### Progress table: outward shift of the neighbours and maximum shift of a host atom of tantalum vacancies

In this round I calculated outward shift of the neighbours and maximum shift of a host atom for 11 tantalum vacancies using MACE with MACE-MPA-0, and I list the values here.

\begin{tabular}{lrrrr}
\hline
crystal & crystal structure & defect & mean outward shift of neighbours (Å) & max. shift of a host atom (Å) \\
\hline
LuScTa2O8 & C2 & Ta vacancy (site 1 of 2), cell of 23 atoms & 0.29 & 0.760 \\
TaNbN2 & Cm & Ta vacancy (3-fold site), cell of 23 atoms & 0.11 & 0.184 \\
Hf2Ta3C5 & R-3m & Ta vacancy (site 1 of 2), cell of 29 atoms & 0.09 & 0.098 \\
TaFeSb & I-4m2 & Ta vacancy, −0.5\% biaxial strain in the (001) plane, cell of 23 atoms & 0.09 & 0.116 \\
HfTa4C5 & C2/m & Ta vacancy (site 2 of 2), cell of 29 atoms & 0.08 & 0.107 \\
ZrTa5C6 & P-3m1 & Ta vacancy (site 1 of 3), cell of 35 atoms & 0.07 & 0.070 \\
TaN & WC type & Ta vacancy, cell of 35 atoms & 0.05 & 0.137 \\
Ta2BP & R-3m & Ta vacancy, cell of 27 atoms & 0.00 & 0.094 \\
Ta3Ni2Si & Fd-3m & Ta vacancy, cell of 23 atoms & -0.03 & 0.065 \\
TiTa4Al18W & Cmmm & Ta vacancy (site 2 of 2), cell of 47 atoms & -0.04 & 0.208 \\
TiTaSi4 & Amm2 & Ta vacancy, cell of 29 atoms & -0.11 & 0.207 \\
\hline
\end{tabular}

I find the largest outward shift of the neighbours for the Ta vacancy in LuScTa2O8, at 0.29 Å, and the smallest outward shift of the neighbours for the Ta vacancy in TiTaSi4, at -0.11 Å. I looked for a trend between outward shift of the neighbours and maximum shift of a host atom but found none that is clear in these data.